Net spin moment per atom, density and volume per atom for a set of crystals that contain manganese

Below are the net spin moment per atom, density and volume per atom of 8 crystals that contain manganese. All values were calculated with r2SCAN+rVV10, using VASP.

```
crystal,net moment per atom (μB),density (g/cm³),volume per atom (Å³)
Mn3Sn (Cu3Au type),2.8,7.19,16.37
MnAg (CsCl type),2.1,8.24,16.40
Mn3ZnTe4 (P-43m),1.9,4.98,30.89
MnTe2 (P6_3mc),1.0,6.42,26.75
MnBiO3 (R3m),0.8,8.35,12.41
Li2MnSnS4 (Pc),0.6,3.01,21.77
MnBiO3 (R3),0.2,8.54,12.13
MnSe (rock salt),0.0,5.66,19.65
```

Highest value of density: MnBiO3 (R3), 8.54 g/cm³. Lowest value: Li2MnSnS4, 3.01 g/cm³. In most cases, a crystal whose volume per atom is larger has a lower density. Compare MnAg with Mn3Sn: the volume per atom is 16.40 Å³ and 16.37 Å³, so MnAg has the larger volume per atom. The density of MnAg (8.24 g/cm³) is nevertheless higher than that of Mn3Sn (7.19 g/cm³). Although the volume per atom of MnAg exceeds that of Mn3Sn, the density of MnAg is higher. This follows from the mean atomic mass, which is 81 u for MnAg and 71 u for Mn3Sn. Since density is mean atomic mass over volume per atom, the heavier atoms account for the difference.